UPET was used with PET-MAD-S 1.6 to calculate volume per atom and formation energy. The calculations cover 13 crystals that contain indium. The table below gives the results. The mean atomic mass is not a calculated result. It follows directly from the chemical formula.

| crystal | structure | volume per atom (Å³) | mean atomic mass (u) | formation energy (eV/atom) |
|---|---|---|---|---|
| AlIn3Sb3As | R3m | 31.746 | 101.5 | -0.2666 |
| AlGaIn4As6 | C222 | 26.460 | 83.8 | -0.4136 |
| AlIn2Sb2As | C2/m | 26.313 | 95.8 | -0.0109 |
| ScAlIn4As4N2 | P3m1 | 22.635 | 71.6 | -0.3743 |
| CuInS2 | P3m1 | 21.240 | 60.6 | -0.5809 |
| In3AuP4 | Pmmm | 20.777 | 83.2 | 0.2830 |
| AlIn3AsN3 | R3m | 16.790 | 61.0 | -0.2508 |
| YGaIn2N4 | P3m1 | 15.186 | 55.5 | -0.5763 |
| AlIn3AsN3 | Pmmm | 14.345 | 61.0 | 0.1013 |
| Al3Ga2InN6 | Cm | 11.521 | 34.9 | -1.0240 |
| LiInC12 | P6/mmm | 11.318 | 19.0 | -0.0262 |
| Al5Ga2InN8 | P-42m | 11.241 | 31.3 | -1.1807 |
| GaInBN3 | P3m1 | 10.883 | 39.6 | -0.1815 |

- The volume per atom is largest for AlIn3Sb3As (31.746 Å³) and smallest for GaInBN3 (10.883 Å³).
- As a rule, the volume per atom is larger in crystals whose mean atomic mass is higher.
- GaInBN3 and LiInC12 are an example of an exception. Although the mean atomic mass of GaInBN3 is higher, at 39.6 u against 19.0 u, its volume per atom is smaller, at 10.883 Å³ against 11.318 Å³.